Using PET-OMAD-S in UPET 0.3.1, the maximum zone-centre phonon frequency without LO shift, bulk modulus, Poisson's ratio and elastic constant C11 were calculated for 16 crystals that contain palladium, and the results are tabulated below.

```
crystal	structure	max. phonon at Γ, no LO shift (cm⁻¹)	bulk modulus (GPa)	Poisson's ratio	C11 (GPa)
Pd8Mo	I4/mmm	217.2	207.2	0.34	317.5
Mg2Pd3O8	P6_3mc	661.6	131.0	0.32	267.2
CaPd5	P6/mmm	282.6	134.9	0.31	201.3
HfPd2	I4/mmm	187.6	164.0	0.36	195.3
PdAsS	P2_13	320.6	109.8	0.33	175.7
MgPd3	Cu3Au type	261.4	147.5	0.37	170.5
InAuPd2	P-3m1	217.9	142.3	0.39	158.4
BaPd2P2	I4/mmm	288.3	104.9	0.32	147.7
CaPd2Ge2	I4/mmm	240.9	92.0	0.36	138.6
CuAuPdSn2	P3m1	213.6	104.3	0.42	130.8
SrPd2	cubic Laves	219.3	90.4	0.33	125.1
AuPd2Te6	P-31m	176.3	73.2	0.32	124.1
GaAuPdSb	P3m1	198.7	106.4	0.40	123.1
BaPd2	cubic Laves	192.2	80.9	0.34	108.5
BaPdTe	I4_1md	168.1	54.9	0.32	82.9
MgPdF6	R-3	591.7	33.0	0.16	60.9
```

The bulk modulus of Pd8Mo is the highest in the table, at 207.2 GPa, and that of MgPdF6 the lowest, at 33.0 GPa. As a tendency, a higher elastic constant C11 goes with a higher bulk modulus. Compare Mg2Pd3O8 with MgPd3: the elastic constant C11 is 267.2 GPa against 170.5 GPa, so higher for Mg2Pd3O8, while the bulk modulus of Mg2Pd3O8 is lower, 131.0 GPa against 147.5 GPa. Another exception is CaPd2Ge2. Although it has a higher elastic constant C11 than GaAuPdSb (138.6 GPa compared with 123.1 GPa), its bulk modulus of 92.0 GPa is lower than the 106.4 GPa found for GaAuPdSb. Crystals that contain barium (3 in the table) average 80.2 GPa in bulk modulus, and the rest 118.2 GPa.